The following values of elastic constant C11, maximum zone-centre phonon frequency without LO shift and volume per atom were obtained from MACE-MPA-0 calculations in MACE 0.3.16 for 12 crystals that contain aluminium.

| crystal | C11 (GPa) | max. phonon at Γ, no LO shift (cm⁻¹) | volume per atom (Å³) |
|---|---|---|---|
| Mg2AlAgS4 (I-42m) | 74.9 | 407.5 | 22.40 |
| Al2GaIn4Sb7 (R3m) | 75.0 | 282.3 | 33.36 |
| Al2CoCu (P4mm) | 109.5 | 319.4 | 12.81 |
| Al2In3As2P3 (R3m) | 118.2 | 409.0 | 25.19 |
| Al5CoW2 (P4/mmm) | 183.4 | 347.9 | 14.22 |
| Al2Ni7Pb2 (P-6m2) | 190.2 | 308.2 | 14.26 |
| YbLuAl2O6 (P-3m1) | 210.1 | 717.5 | 11.65 |
| Al4CoPt (P4/mmm) | 256.5 | 374.3 | 16.07 |
| LaLuScAlO6 (R3) | 262.1 | 642.2 | 12.94 |
| VAlC2 (P6_3mc) | 331.9 | 654.0 | 11.78 |
| TaCrAlC (P6_3mc) | 338.6 | 550.8 | 12.97 |
| AlWN2 (P3m1) | 345.8 | 654.9 | 11.14 |

In most cases, the crystals with a higher maximum zone-centre phonon frequency without LO shift are those with a smaller volume per atom. The tendency does not hold for every pair. For Al2In3As2P3, the maximum zone-centre phonon frequency without LO shift is higher than for Al2CoCu (409.0 cm⁻¹ and 319.4 cm⁻¹), but the volume per atom is larger (25.19 Å³ and 12.81 Å³). The tendency is also not followed by Mg2AlAgS4 relative to Al5CoW2. At 407.5 cm⁻¹, the maximum zone-centre phonon frequency without LO shift of Mg2AlAgS4 is higher than that of Al5CoW2 (347.9 cm⁻¹), whereas the volume per atom of Mg2AlAgS4, at 22.40 Å³, is larger than that of Al5CoW2, at 14.22 Å³. The volume per atom is largest for Al2GaIn4Sb7, at 33.36 Å³, and smallest for AlWN2, at 11.14 Å³. Not all of the crystals considered here are necessarily accessible, since calculations of this kind do not decide that, and some exist only on paper.